# Table of Young's modulus, volume per atom and elastic constant C13 for crystals that contain phosphorus

Listed below are 8 crystals that contain phosphorus with their Young's modulus, volume per atom and elastic constant C13, all calculated with PBEsol using the unnamed code.

| crystal | Young's modulus (GPa) | volume per atom (Å³) | C13 (GPa) |
|---|---|---|---|
| GaNi7P2 (I4/mmm) | 219 | 11.31 | 165.5 |
| AlGa4P2N3 (R3m) | 174 | 14.35 | 65.9 |
| AlGa3P2N2 (P3m1) | 138 | 15.47 | 61.6 |
| InB2SbP2 (P3m1) | 119 | 17.89 | 54.4 |
| CaCdSn2P4 (I-4) | 43 | 26.77 | 49.6 |
| Al3Ga2AsP4 (R3m) | 118 | 20.79 | 42.5 |
| Ga7As3P4 (R3) | 121 | 21.14 | 36.8 |
| K2ZnCdP2 (P-6m2) | 59 | 25.60 | 10.5 |

The largest volume per atom in the table belongs to CaCdSn2P4, at 26.77 Å³, and the smallest to GaNi7P2, at 11.31 Å³. In general, the volume per atom is smaller where the Young's modulus is higher. Ga7As3P4 has a higher Young's modulus than InB2SbP2, 121 GPa against 119 GPa. Its volume per atom is nevertheless larger, 21.14 Å³ against 17.89 Å³. The mean volume per atom is 16.61 Å³ for the 5 crystals that contain gallium and 23.42 Å³ for the others.